The table covers 8 point defects in crystals that contain hydrogen. Their outward shift of the neighbours and maximum gap near the Fermi level were not measured but calculated, using PBEsol as implemented in Quantum ESPRESSO.

| crystal | crystal structure | defect | mean outward shift of neighbours (Å) | max. gap near the Fermi level (eV) |
|---|---|---|---|---|
| Ca2HN | P-3m1 | H vacancy, cell of 35 atoms | 0.030 | 0.4 |
| KH | rock salt | H vacancy, cell of 31 atoms | 0.093 | 2.2 |
| CsRbH2 | Cmmm | Cs-on-Rb antisite, +1.2% biaxial strain in the (110) plane, cell of 32 atoms | 0.048 | 2.3 |
| NaBH4 | P4_2/nmc | H vacancy, cell of 23 atoms | 0.102 | 2.7 |
| LiH2N | I-4 | Li vacancy (4-fold site), cell of 31 atoms | 0.132 | 3.1 |
| LaYH6O6 | P-6 | H vacancy (site 2 of 2), cell of 27 atoms | 0.165 | 3.6 |
| Mg3H2Cl4 | I4/mmm | Mg vacancy (4-fold site), cell of 35 atoms | 0.430 | 3.8 |
| KHF2 | I4/mcm | K vacancy, cell of 31 atoms | 0.151 | 7.3 |

The largest outward shift of the neighbours in the table belonged to the Mg vacancy in Mg3H2Cl4 (0.430 Å), the smallest to the H vacancy in Ca2HN (0.030 Å). In most pairs of crystals, the one with the larger maximum gap near the Fermi level also had the larger outward shift of the neighbours. An example that did not follow was the Cs-on-Rb antisite in CsRbH2 against the H vacancy in KH. The maximum gap near the Fermi level was 2.3 eV for the Cs-on-Rb antisite in CsRbH2 and 2.2 eV for the H vacancy in KH, yet the outward shift of the neighbours of the Cs-on-Rb antisite in CsRbH2 (0.048 Å) was smaller than that of the H vacancy in KH (0.093 Å).